Crystals that contain gallium: volume per atom, density, band gap and effective hole mass

Here we look at 14 crystals that contain gallium. Their volume per atom, density, band gap and effective hole mass were calculated with PBEsol in VASP and are given in the table.

```
crystal             volume per atom (Å³)  density (g/cm³)  band gap (eV)  hole mass (mₑ)
Sc2AlGa3P3N3 (Cm)                  15.92            4.008           1.30            0.45
Al3GaSb2As2 (Amm2)                 25.90            4.359           0.39            0.13
Al2Ga2SbAs2P (Cm)                  23.60            4.363           0.49            0.16
Al3Ga2BN6 (Cm)                      9.94            4.389           3.06            0.69
GaIn5P6 (P-4m2)                    24.46            4.693           0.65            0.13
Ga2In3AsP4 (R3m)                   23.78            4.768           0.44            0.11
Al2GaIn2SbAs4 (Cm)                 26.08            4.933           0.36            0.08
Sc2AlGaN4 (C2/m)                   10.03            5.020           1.03            0.58
Ga5C3N (P6_3mc)                    12.12            6.071           0.32            0.43
Al2GaIn5N8 (Cm)                    13.57            6.195           0.53            0.27
Y3AlGa4N8 (C222)                   11.41            6.229           1.77            0.47
La2ScGaO6 (P2_1/c)                 12.42            6.529           4.30            1.14
Lu6AlGaO12 (R-3)                   12.52            8.877           3.89            1.96
Lu3GaO6 (R-3)                      12.75            8.998           3.70            1.96
```

- The volume per atom spans from 9.94 Å³ for Al3Ga2BN6 to 26.08 Å³ for Al2GaIn2SbAs4.
- Crystals with a larger effective hole mass mostly have a smaller volume per atom.
- The tendency does not hold everywhere. Compare Lu3GaO6 and Y3AlGa4N8: the effective hole mass is 1.96 mₑ for Lu3GaO6 and 0.47 mₑ for Y3AlGa4N8, while the volume per atom is 12.75 Å³ for Lu3GaO6 and 11.41 Å³ for Y3AlGa4N8, so the volume per atom of Lu3GaO6 is larger.
- Likewise, Lu6AlGaO12 has a larger effective hole mass than Sc2AlGaN4 (1.96 mₑ and 0.58 mₑ, respectively), while its volume per atom is larger (12.52 Å³ against 10.03 Å³).
- The 4 crystals that contain arsenic have a mean volume per atom of 24.84 Å³, the others one of 13.51 Å³.

One should expect the band gaps obtained with PBEsol to fall below the measured values in most cases.